**Summary of outward shift of the neighbours and maximum shift of a host atom in point defects in crystals that contain platinum**

Using LAMMPS 22 Jul 2025 with EAM, we computed the outward shift of the neighbours and maximum shift of a host atom of 9 point defects in crystals that contain platinum. The table summarizes the results.

<table>
<tr><th>crystal</th><th>crystal structure</th><th>defect</th><th>mean outward shift of neighbours (Å)</th><th>max. shift of a host atom (Å)</th></tr>
<tr><td>Fe2Co3Pt3</td><td>P-4m2</td><td>Fe-on-Co antisite (next to 4 Co, 4 Fe and 4 Pt), cell of 32 atoms</td><td>−0.002</td><td>0.005</td></tr>
<tr><td>Fe6NiPt</td><td>Fm-3m</td><td>Fe-on-Pt antisite, cell of 32 atoms</td><td>−0.021</td><td>0.021</td></tr>
<tr><td>AuPt3</td><td>C2/c</td><td>Pt-on-Au antisite, cell of 32 atoms</td><td>−0.027</td><td>0.033</td></tr>
<tr><td>AuPt</td><td>R-3m</td><td>Au vacancy, cell of 31 atoms</td><td>−0.034</td><td>0.060</td></tr>
<tr><td>Fe6AuPt</td><td>P4/mmm</td><td>Au-on-Fe antisite (next to 8 Fe and 4 Pt), cell of 32 atoms</td><td>0.057</td><td>0.069</td></tr>
<tr><td>Ag3Pt</td><td>Cu3Au type</td><td>Ag vacancy, cell of 31 atoms</td><td>−0.049</td><td>0.073</td></tr>
<tr><td>Al6CoPt3</td><td>P3m1</td><td>Co-on-Al antisite (site 4 of 6), cell of 30 atoms</td><td>−0.055</td><td>0.093</td></tr>
<tr><td>FeNi6Pt</td><td>P4/mmm</td><td>Ni vacancy (next to 8 Ni and 4 Pt), cell of 31 atoms</td><td>−0.043</td><td>0.124</td></tr>
<tr><td>Fe3CoNiPt</td><td>P3m1</td><td>Ni vacancy, cell of 35 atoms</td><td>−0.061</td><td>0.196</td></tr>
</table>

On the whole, entries whose maximum shift of a host atom is larger show a smaller outward shift of the neighbours. Compare the Au-on-Fe antisite in Fe6AuPt and the Fe-on-Pt antisite in Fe6NiPt: the Au-on-Fe antisite in Fe6AuPt has the larger maximum shift of a host atom, 0.069 Å against 0.021 Å, yet its outward shift of the neighbours of 0.057 Å is larger than the −0.021 Å found for the Fe-on-Pt antisite in Fe6NiPt. For the 3 crystals that contain nickel, the mean maximum shift of a host atom is 0.114 Å, compared with 0.056 Å for all other entries. In this set, the maximum shift of a host atom is largest for the Ni vacancy in Fe3CoNiPt (0.196 Å) and smallest for the Fe-on-Co antisite in Fe2Co3Pt3 (0.005 Å).